**Table of calculated maximum zone-centre phonon frequency without LO shift, mean nearest-neighbour distance, lattice parameter c and elastic constant C13: crystals of the CdI2 type**

The following table gives the maximum zone-centre phonon frequency without LO shift, mean nearest-neighbour distance, lattice parameter c and elastic constant C13 of 7 crystals of the CdI2 type, as calculated in VASP with PBEsol.

| crystal | max. phonon at Γ, no LO shift (cm⁻¹) | mean nearest-neighbour distance (Å) | c (Å) | C13 (GPa) |
|---|---|---|---|---|
| SrGe2 | 222.31 | 2.7550 | 5.0705 | 31.08 |
| In2Cu | 178.88 | 2.6914 | 6.3020 | 51.89 |
| CaGe2 | 228.33 | 2.6884 | 4.8655 | 32.76 |
| Al2Re | 388.37 | 2.6321 | 2.6687 | 84.29 |
| Al2Cu | 346.92 | 2.5452 | 6.1625 | 87.47 |
| Ga2Cu | 210.40 | 2.5338 | 5.9659 | 68.78 |
| Co2Ir | 297.92 | 2.4741 | 6.1286 | 126.12 |

The elastic constant C13 ranges from 31.08 GPa for SrGe2 to 126.12 GPa for Co2Ir. In most cases, a larger mean nearest-neighbour distance goes together with a lower elastic constant C13. One exception: In2Cu has a larger mean nearest-neighbour distance than CaGe2 (2.6914 Å against 2.6884 Å), while the elastic constant C13 of In2Cu is higher (51.89 GPa against 32.76 GPa).